Using PBEsol as implemented in VASP 6.6.1, we computed the density, basal-plane product of resistivity and mean free path and volume per atom of 9 crystals that contain platinum, and the table shows them side by side. No calculation is behind the mean atomic mass. The formula of each crystal determines it.

| crystal | density (g/cm³) | basal-plane product of resistivity and mean free path (×10⁻¹⁶ Ω m²) | mean atomic mass (u) | volume per atom (Å³) |
|---|---|---|---|---|
| TiAlPtRu (P4mm) | 10.81 | 11.4 | 93 | 14.241 |
| Cu3Pt (P-6m2) | 12.74 | 6.9 | 96 | 12.568 |
| CoPt (R-3m) | 16.16 | 5.2 | 127 | 13.050 |
| PtRu2 (P-3m1) | 15.80 | 4.8 | 132 | 13.914 |
| Ag2Pt (CdI2 type) | 14.36 | 8.0 | 137 | 15.839 |
| In2Pt (I4/mcm) | 11.69 | 10.2 | 142 | 20.115 |
| PtSb (NiAs type) | 12.79 | 10.2 | 158 | 20.563 |
| PtRhIr2 (I4/mmm) | 20.02 | 3.9 | 171 | 14.149 |
| Au3Pt (P-6m2) | 19.83 | 8.0 | 196 | 16.457 |

Where the density is higher, the basal-plane product of resistivity and mean free path is usually smaller. Au3Pt and PtRu2 do not fit the pattern. The density of Au3Pt, 19.83 g/cm³, is higher than that of PtRu2, 15.80 g/cm³, but its basal-plane product of resistivity and mean free path is larger: 8.0 ×10⁻¹⁶ Ω m² versus 4.8 ×10⁻¹⁶ Ω m².